Using Quantum ESPRESSO with PBEsol, the density, elastic constant C33 and bulk modulus were calculated for 13 crystals of space group P4mm, and the table below gives the values.

| crystal | density (g/cm³) | C33 (GPa) | bulk modulus (GPa) |
|---|---|---|---|
| Ba2HfTiO6 | 7.29 | 234 | 154.80 |
| ZrTi2TaN4 | 8.55 | 604 | 296.98 |
| Mg2ZnCdO4 | 5.69 | 191 | 151.69 |
| Ba2TiSnO6 | 6.63 | 200 | 144.97 |
| Al3NiRhRu | 7.48 | 353 | 199.31 |
| CaTaNO2 | 6.83 | 102 | 125.55 |
| Ba2ZrTiO6 | 6.16 | 220 | 150.64 |
| TiPbS3 | 5.09 | 22 | 32.30 |
| YSc2InN4 | 5.87 | 278 | 181.60 |
| BaTaNO2 | 8.72 | 141 | 146.01 |
| SrTaNO2 | 7.92 | 152 | 155.66 |
| Na2Mg2CS | 2.14 | 78 | 44.23 |
| ZrTi2NbN4 | 6.77 | 596 | 292.11 |

Among these crystals, the highest bulk modulus belongs to ZrTi2TaN4 (296.98 GPa) and the lowest bulk modulus to TiPbS3 (32.30 GPa). A tendency can be seen for the bulk modulus to be higher in crystals whose elastic constant C33 is higher. Compared with SrTaNO2, Ba2ZrTiO6 has the higher elastic constant C33 (220 GPa against 152 GPa). Even so, its bulk modulus is lower: 150.64 GPa against 155.66 GPa.